### The densities of crystals that contain tantalum

For 13 crystals that contain tantalum, we calculated the densities with PET-MAD-S 1.6+D3(BJ), using UPET 0.3.1. The results are collected in the table below. The mean atomic mass listed alongside is simply derived from each formula.

```
crystal                   density (g/cm³)  mean atomic mass (u)
TaVSe5 (Pm)                           5.5                 89.54
K2TaNbO6 (P4/mmm)                     5.9                 44.80
TaVW2O11 (R3m)                        5.9                 51.70
TaNbO5 (Pmm2)                         6.1                 50.55
TaInSe2S2 (Pm)                        6.1                 86.31
TaNbO5 (Pm)                           6.1                 50.55
TaAlO4 (C2/m)                         6.4                 45.32
Ta3NbO10 (Pm)                         6.9                 56.84
ScTaO4 (P2/c)                         7.0                 48.32
KTaO3 (cubic perovskite)              7.0                 53.61
TaAlO4 (P-4m2)                        7.7                 45.32
TaNb3P4 (C2)                          7.7                 72.95
LaTaO4 (P-4m2)                        8.6                 63.98
```

In this table, the mean atomic mass shows no clear dependence on the density. The density is highest for LaTaO4 (8.6 g/cm³) and lowest for TaVSe5 (5.5 g/cm³).